### Films with (10-10) faces: mean nearest-neighbour distance, density of states near the Fermi level and work function

We have now calculated the mean nearest-neighbour distance, density of states near the Fermi level and work function for 11 films with (10-10) faces, using PBE in VASP, and the results are collected in the table.

| crystal | crystal structure | film | mean nearest-neighbour distance (Å) | DOS within 0.2 eV of the Fermi level (states/eV per atom) | work function (eV) |
|---|---|---|---|---|---|
| Pd3Te4I2(10-10) | – | 11 Å, I at the surface | 2.692 | 0.295 | 5.151 |
| TaN(10-10) | P-62m | 7.5 Å | 2.095 | 0.379 | 4.314 |
| Al(10-10) | – | 7 Å, Al at the surface | 2.831 | 0.445 | 4.208 |
| Ta3V2N5(10-10) | – | 8 Å, V at the surface | 2.049 | 0.449 | 3.783 |
| TiVC2(10-10) | R-3m | 5.2 Å | 1.935 | 0.595 | 4.075 |
| NiCuTe2(10-10) | P-3m1 | 14.3 Å | 2.629 | 0.635 | 4.802 |
| ZrTaB2(10-10) | R-3m | 5.8 Å | 2.118 | 0.652 | 4.237 |
| ZnNiSn2(10-10) | P-3m1 | 3.7 Å | 2.561 | 0.736 | 4.256 |
| TaCu(10-10) | R-3m | 4.0 Å | 2.591 | 0.926 | 4.154 |
| PtSb2(10-10) | P-3m1 | 3.5 Å | 2.621 | 1.015 | 4.746 |
| Ir(10-10) | hcp | 9.5 Å | 2.678 | 1.209 | 5.539 |

Across these crystals, the density of states near the Fermi level does not follow the work function in any obvious direction. Compare NiCuTe2(10-10) and PtSb2(10-10). Their work function values, 4.802 eV and 4.746 eV, are nearly equal, whereas their density of states near the Fermi level values, 0.635 states/eV per atom and 1.015 states/eV per atom, are clearly apart.